Crystals that contain rubidium: effective electron mass and band gap

For 6 crystals that contain rubidium we tabulate the effective electron mass and band gap. These are computed results, obtained with LDA using ABINIT. The geometries used here come from an earlier relaxation with PBE. The column of mean atomic masses needs no calculation, since it comes straight from the formula.

| crystal | structure | mean atomic mass (u) | electron mass (mₑ) | band gap (eV) |
|---|---|---|---|---|
| CsRbScInF6 | F-43m | 49 | 0.97 | 3.95 |
| RbMg2AgF6 | P4/mmm | 36 | 0.61 | 2.85 |
| RbBiO2 | R-3m | 82 | 0.33 | 0.78 |
| CsRbCl2O6 | R3m | 39 | 1.69 | 5.25 |
| CsRbMg2Cl6 | P-6m2 | 48 | 0.37 | 4.55 |
| RbMgF3 | cubic perovskite | 33 | 0.47 | 6.65 |

There is a tendency, rather than a strict rule, for a higher mean atomic mass to accompany a smaller band gap. The trend does not hold for CsRbMg2Cl6 and RbMg2AgF6. Although the mean atomic mass of CsRbMg2Cl6 is higher (48 u against 36 u), its band gap of 4.55 eV is larger than the 2.85 eV of RbMg2AgF6. For the band gap, the extremes are RbMgF3 (6.65 eV) and RbBiO2 (0.78 eV), the former being the largest and the latter the smallest.